### Calculated density of states near the Fermi level and maximum shift of a host atom of point defects in crystals that contain copper

Scope: 10 point defects in crystals that contain copper. Quantities: density of states near the Fermi level and maximum shift of a host atom. Method: r2SCAN, run in VASP.

\begin{tabular}{lrrrr}
\hline
crystal & crystal structure & defect & DOS within 0.4 eV of the Fermi level (states/eV per atom) & max. shift of a host atom (Å) \\
\hline
NiCu & R-3m & Cu vacancy, cell of 31 atoms & 1.17 & 0.05 \\
Cu3Ag & Cu3Au type & Cu vacancy, cell of 31 atoms & 0.29 & 0.12 \\
Cu3Pt & Cu3Au type & Cu vacancy, cell of 31 atoms & 0.47 & 0.03 \\
MgCuSi & P-62m & Cu-on-Si antisite (next to 6 Cu and 3 Mg), cell of 27 atoms & 0.34 & 0.09 \\
CuIr & P4/mmm & Ir vacancy, cell of 31 atoms & 1.26 & 0.07 \\
Al6CuPt & P4/mmm & Al-on-Pt antisite, cell of 32 atoms & 0.29 & 0.09 \\
Cu & fcc & N interstitial, cell of 28 atoms & 0.30 & 0.12 \\
Al2Cu & I4/mcm & N interstitial, cell of 25 atoms & 0.29 & 0.13 \\
Al5CuW2 & P4/mmm & W vacancy (next to 8 Al and 4 Cu), cell of 31 atoms & 0.19 & 0.13 \\
LiBeCuIr & F-43m & Be-on-Ir antisite, cell of 32 atoms & 0.24 & 0.10 \\
\hline
\end{tabular}

The extremes of density of states near the Fermi level are 1.26 states/eV per atom for the Ir vacancy in CuIr and 0.19 states/eV per atom for the W vacancy in Al5CuW2. As a rule, the density of states near the Fermi level is lower for the crystals whose maximum shift of a host atom is larger. The Ir vacancy in CuIr departs from the tendency relative to the Cu vacancy in Cu3Pt: a larger maximum shift of a host atom (0.07 Å against 0.03 Å) with a higher density of states near the Fermi level (1.26 states/eV per atom against 0.47 states/eV per atom). The comparison of the N interstitial in Cu with the Al-on-Pt antisite in Al6CuPt gives another exception. The values of maximum shift of a host atom are 0.12 Å for the N interstitial in Cu and 0.09 Å for the Al-on-Pt antisite in Al6CuPt, and those of density of states near the Fermi level are 0.30 states/eV per atom and 0.29 states/eV per atom. The maximum shift of a host atom of the N interstitial in Cu is thus larger, while its density of states near the Fermi level is higher.